## Maximum zone-centre phonon frequency without LO shift, density and mean nearest-neighbour distance of crystals of four elements

This table covers 13 crystals of four elements. For each, the maximum zone-centre phonon frequency without LO shift, density and mean nearest-neighbour distance were computed with PBEsol. VASP was used.

| crystal | structure | max. phonon at Γ, no LO shift (cm⁻¹) | density (g/cm³) | mean nearest-neighbour distance (Å) |
|---|---|---|---|---|
| Si2GeSnO8 | Cmm2 | 865 | 5.61 | 1.819 |
| ZnAlGaO4 | R3m | 725 | 5.19 | 1.926 |
| HfTi2SnO8 | P2 | 799 | 5.71 | 1.946 |
| LaMg2SbO6 | R-3 | 693 | 5.22 | 2.050 |
| Sr2TaBiO6 | Pmm2 | 776 | 6.59 | 2.089 |
| Y2ScGaN4 | P4mm | 731 | 5.74 | 2.160 |
| RbLaTiO4 | I4mm | 859 | 4.92 | 2.175 |
| HfTiSi2S8 | I-4m2 | 598 | 3.80 | 2.192 |
| Hf4NbC3N2 | Imm2 | 642 | 12.43 | 2.243 |
| KNa2TlF6 | Fm-3m | 501 | 3.47 | 2.399 |
| BePbSeS | R3m | 578 | 5.63 | 2.409 |
| ZnSnPbCl6 | P312 | 261 | 4.29 | 2.553 |
| Cd5HgTe4Se2 | P3m1 | 185 | 6.12 | 2.727 |

Between maximum zone-centre phonon frequency without LO shift and density, no clear connection appears in this table. At the top of the range in density stands Hf4NbC3N2, with 12.43 g/cm³. At the bottom stands KNa2TlF6, with 3.47 g/cm³.